The table lists the maximum shift of a host atom, defect formation energy and outward shift of the neighbours of 15 point defects in crystals that contain iodine, calculated with PET-OMat-S+D3(BJ) in UPET.

| crystal | crystal structure | defect | max. shift of a host atom (Å) | defect formation energy (eV) | mean outward shift of neighbours (Å) |
|---|---|---|---|---|---|
| SnPb2I4Br2 | P3m1 | I-on-Br antisite (next to 3 Sn), cell of 36 atoms | 0.12 | 0.34 | 0.1 |
| BiI | C2/m | I vacancy (site 1 of 2), cell of 23 atoms | 0.57 | 1.03 | -0.5 |
| LiAgAu2I8 | P-1 | I vacancy (next to 1 Au and 2 Li), cell of 23 atoms | 0.47 | 1.42 | 0.2 |
| NbSbI4Cl4 | Imm2 | I vacancy (1-fold site), cell of 29 atoms | 0.65 | 1.55 | 0.2 |
| SbSI | Pnma | S vacancy, cell of 23 atoms | 0.46 | 1.66 | -0.2 |
| InAgI4 | P2/m | I vacancy (next to 1 Ag and 2 In), cell of 23 atoms | 0.35 | 1.92 | 0.3 |
| Na3Li3I2Cl4 | P2/m | Na vacancy (next to 3 Cl and 3 I), cell of 23 atoms | 0.21 | 2.86 | 0.0 |
| MgScSe2I | I-4m2 | I vacancy, cell of 24 atoms | 0.28 | 2.89 | 0.3 |
| Li2IBr | P3m1 | Li vacancy (next to 3 Br and 1 I), cell of 35 atoms | 0.19 | 2.96 | 0.0 |
| CuI | zinc blende | I vacancy, cell of 31 atoms | 2.34 | 3.00 | 2.3 |
| GaCuI4 | I-4 | Ga vacancy, cell of 29 atoms | 0.50 | 3.21 | -0.3 |
| CdPbI4 | R-3m | Cd vacancy, cell of 23 atoms | 0.07 | 3.21 | 0.0 |
| Cs3RbI2Br2 | R-3m | Br vacancy, cell of 31 atoms | 0.15 | 4.06 | 0.1 |
| CaMg2I6 | – | Mg vacancy, sheet, cell of 26 atoms | 1.97 | 4.62 | -0.1 |
| ZrIN | R-3m | Zr vacancy, cell of 23 atoms | 0.18 | 9.81 | 0.2 |

In the table, the I vacancy in CuI has the largest outward shift of the neighbours, at 2.3 Å, and the I vacancy in BiI has the smallest outward shift of the neighbours, at -0.5 Å. For these crystals, the outward shift of the neighbours gives no clear indication of the maximum shift of a host atom.